**Calculated elastic constant C11, elastic constant C13 and maximum zone-centre phonon frequency without LO shift for crystals of space group P-4m2**

The table below gives the elastic constant C11, elastic constant C13 and maximum zone-centre phonon frequency without LO shift for 17 crystals of space group P-4m2. All numbers come from PBEsol calculations run in Quantum ESPRESSO.

```
crystal,C11 (GPa),C13 (GPa),"max. phonon at Γ, no LO shift (cm⁻¹)"
B2AsP,361.94,78,756.5
Al2Ga3InN6,344.38,147,769.8
HfSnC2,251.64,114,668.8
ScIn5N6,227.72,119,608.8
YScN2,197.77,122,577.7
ZnCdO2,170.23,118,493.2
SiGe3,153.82,48,393.2
Al3CuP2Se2,139.20,64,445.2
Al2SbP,123.90,51,384.9
Ga2SbP,121.26,48,323.0
AlGa3Sb2As2,111.11,41,347.2
Zn3HgSe4,98.22,51,226.0
In2SbP,91.10,41,277.0
ZnHgSe2,86.53,50,207.6
Ge2SnPb,80.30,35,211.6
HgCdSe2,76.71,46,180.1
RbCaInP2,50.57,11,319.4
```

The columns for maximum zone-centre phonon frequency without LO shift and elastic constant C11 show a trend. The elastic constant C11 mostly increases as the maximum zone-centre phonon frequency without LO shift increases. The trend does not hold for RbCaInP2 and ZnHgSe2. RbCaInP2 has a maximum zone-centre phonon frequency without LO shift of 319.4 cm⁻¹, while ZnHgSe2 has 207.6 cm⁻¹. However, RbCaInP2 has an elastic constant C11 of 50.57 GPa, which is lower than the 86.53 GPa of ZnHgSe2. The maximum zone-centre phonon frequency without LO shift ranges from 180.1 cm⁻¹ for HgCdSe2 to 769.8 cm⁻¹ for Al2Ga3InN6.